Table of density of states near the Fermi level and Fermi velocity for crystals of space group P4/mmm

The table lists the density of states near the Fermi level and Fermi velocity of 18 crystals of space group P4/mmm, calculated with PBE in FLEUR. The structures used here come from an earlier relaxation with PBEsol. The mean atomic mass is obtained from the formula alone and is not an outcome of the calculations.

```
crystal  DOS within 0.2 eV of the Fermi level (states/eV per atom)  mean atomic mass (u)  mean Fermi velocity (×10⁵ m/s)
Ti2AlRu                                                      0.960                 55.95                           2.241
Sc2ZnSi                                                      0.687                 45.84                           2.899
Co3Cu                                                        1.058                 60.09                           2.940
Ti3W                                                         1.753                 81.86                           3.028
TaCrC2                                                       0.567                 64.24                           3.230
FeNiPt2                                                      0.840                126.17                           3.323
Co2AgIr                                                      1.102                104.49                           3.412
VIr                                                          1.069                121.58                           4.551
NbAlRu2                                                      0.301                 80.51                           4.587
TiVCN                                                        0.533                 31.21                           4.914
HfNiSi2                                                      0.455                 73.34                           5.180
TaVC2                                                        0.495                 63.98                           5.274
NbCrN2                                                       0.443                 43.23                           6.148
CaCuO2                                                       0.175                 33.91                           6.706
Cu3Pt                                                        0.339                 96.43                           8.041
NaAs                                                         0.293                 48.96                          11.066
NaSb                                                         0.301                 72.38                          11.783
InAu                                                         0.261                155.89                          13.261
```

Sorted by Fermi velocity, the crystals fall roughly into the reverse order by density of states near the Fermi level. A higher Fermi velocity usually comes with a lower density of states near the Fermi level. Co2AgIr and Sc2ZnSi run against this tendency. Although the Fermi velocity of Co2AgIr is higher, 3.412 ×10⁵ m/s as against 2.899 ×10⁵ m/s, its density of states near the Fermi level (1.102 states/eV per atom) is higher than that of Sc2ZnSi (0.687 states/eV per atom). Of the crystals listed, Ti3W has the highest density of states near the Fermi level, 1.753 states/eV per atom, and CaCuO2 has the lowest, 0.175 states/eV per atom.